Computed formation energy, lattice parameter c and mean nearest-neighbour distance of selected crystals of the NiAs type

The table below lists the formation energy, lattice parameter c and mean nearest-neighbour distance of 9 crystals of the NiAs type, as calculated with PET-OMAD-S in UPET.

```
crystal  formation energy (eV/atom)  c (Å)  mean nearest-neighbour distance (Å)
PdSe                         -0.313  5.611                                 2.62
AlCu                         -0.022  4.799                                 2.45
TiTe                         -0.692  7.220                                 2.76
PbTe                         -0.338  7.795                                 3.24
NbP                          -1.038  6.676                                 2.52
CuPt                          0.370  4.665                                 2.42
InP                           0.042  6.620                                 2.75
ZnTe                         -0.144  6.414                                 2.84
HgS                           0.019  6.531                                 2.75
```

With 0.370 eV/atom, CuPt shows the highest formation energy of the set, while NbP, with -1.038 eV/atom, shows the lowest. For most pairs of crystals in the table, the one with the larger lattice parameter c has the lower formation energy. The tendency does not hold for InP and PdSe. With a lattice parameter c of 6.620 Å, InP exceeds PdSe (5.611 Å) in this respect, but its formation energy of 0.042 eV/atom is higher than that of PdSe, which is -0.313 eV/atom. The same departure is seen for PbTe relative to NbP: with 7.795 Å against 6.676 Å, PbTe has the larger lattice parameter c, and yet its formation energy (-0.338 eV/atom) is higher than that of NbP (-1.038 eV/atom). A similar lattice parameter c does not imply a similar formation energy: NbP and InP, at 6.676 Å and 6.620 Å, have formation energy values of -1.038 eV/atom and 0.042 eV/atom.